### Sheets that contain selenium and their calculated work function and density of states near the Fermi level

Calculated values of the work function and density of states near the Fermi level are reported for 14 sheets that contain selenium. VASP 6.6.1 was used throughout, with r2SCAN as the method. All calculations were performed on geometries previously relaxed with PBE.

| crystal | work function (eV) | DOS within 0.2 eV of the Fermi level (states/eV per atom) |
|---|---|---|
| ReTeSe | 4.232 | 0.32 |
| ReMoSe4 | 4.477 | 0.46 |
| ReSeS | 4.592 | 0.29 |
| Zr2Te3Se | 4.951 | 0.15 |
| ReSnSe2S2 | 5.503 | 0.21 |
| Ti2WSn2Se10 | 5.566 | 0.34 |
| Ga4Bi2Te3Se6 | 5.584 | 0.19 |
| VPt2Se6 | 5.611 | 0.33 |
| Ti2MoSn2Se10 | 5.653 | 0.43 |
| ZrVSe4 | 5.751 | 0.30 |
| Ti2ReSn2Se10 | 5.765 | 0.35 |
| HfVSe3S | 5.837 | 0.26 |
| VSnSe4 | 5.840 | 0.36 |
| HfSnSe3S | 6.144 | 0.11 |

No clear relation between the density of states near the Fermi level and the work function is apparent in this table. Among the crystals considered, ReMoSe4 has the highest density of states near the Fermi level, at 0.46 states/eV per atom, while the lowest density of states near the Fermi level, 0.11 states/eV per atom, is obtained for HfSnSe3S. Averaged over the 4 crystals that contain sulfur, the density of states near the Fermi level is 0.22 states/eV per atom. For the rest of the table, the average is 0.32 states/eV per atom.